## Computed formation energy and volume per atom of selected crystals of space group F-43m that contain cobalt

Using SevenNet 0.13.0 with SevenNet-l3i5, the formation energy and volume per atom of 15 crystals of space group F-43m that contain cobalt were calculated, and they are listed in the following table.

| crystal | formation energy (eV/atom) | volume per atom (Å³) |
|---|---|---|
| LiAlCo4Se8 | −0.44 | 18.837 |
| NbMnTlCo | 0.25 | 15.100 |
| NbMnInCo | −0.07 | 14.759 |
| MnCoNiPb | 0.14 | 14.342 |
| MnCoNiSn | −0.15 | 13.674 |
| NbMnGaCo | −0.27 | 13.442 |
| NbMnAlCo | −0.35 | 13.338 |
| ZrCo4Mo | −0.16 | 12.921 |
| HfCo4Mo | −0.24 | 12.806 |
| CoNi2Pd | 0.16 | 12.107 |
| CoNi2W | −0.01 | 12.036 |
| VFeCoGe | −0.26 | 11.939 |
| MnCoNiGe | −0.24 | 11.924 |
| CoNi2Ru | 0.18 | 11.553 |
| MnCoNiSi | −0.40 | 11.262 |

Among these crystals, the volume per atom is largest for LiAlCo4Se8 (18.837 Å³) and smallest for MnCoNiSi (11.262 Å³). No clear connection between the volume per atom and the formation energy can be seen in this table. For NbMnAlCo 13.338 Å³, NbMnGaCo 13.442 Å³, NbMnInCo 14.759 Å³, NbMnTlCo 15.100 Å³, one element goes down its group from crystal to crystal, and each step raises the volume per atom. For the 7 crystals that contain nickel, the mean volume per atom comes to 12.414 Å³. The remaining crystals have a mean of 14.143 Å³. Although CoNi2Pd and VFeCoGe are close in volume per atom (12.107 Å³ against 11.939 Å³), their formation energies are clearly apart: 0.16 eV/atom for CoNi2Pd and −0.26 eV/atom for VFeCoGe.